Films that contain molybdenum, calculated mean nearest-neighbour distance and surface energy

Below are the calculated mean nearest-neighbour distance and surface energy of 10 films that contain molybdenum. All values were obtained with EAM in LAMMPS 22 Jul 2025.

```
crystal,crystal structure,film,mean nearest-neighbour distance (Å),surface energy (J/m²)
TiMo6(100),C2/m,8.9 Å,2.66,2.495
TiMo5(100),P2/m,8.3 Å,2.66,2.589
WMo(110),CsCl type,4.5 Å,2.68,2.367
WMo4(110),I4/m,4.9 Å,2.69,2.484
TaW2Mo2(100),C2/m,12.9 Å,2.70,2.919
Ta2W2Mo(010),Cm,4.5 Å,2.70,2.266
W4Mo(010),Fmmm,9.0 Å,2.72,2.486
TaMo2(001),Cmcm,6.7 Å,2.73,2.176
TiMo(100),Cmmm,14.3 Å,2.76,2.015
Ta3Mo2(010),Fmmm,6.9 Å,2.76,2.056
```

The surface energy is mostly lower where the mean nearest-neighbour distance is larger, though not in every case. The tendency does not hold for TaW2Mo2(100) and WMo(110). The mean nearest-neighbour distance of TaW2Mo2(100) is larger, 2.70 Å against 2.68 Å, but its surface energy, 2.919 J/m², is higher than that of WMo(110), 2.367 J/m².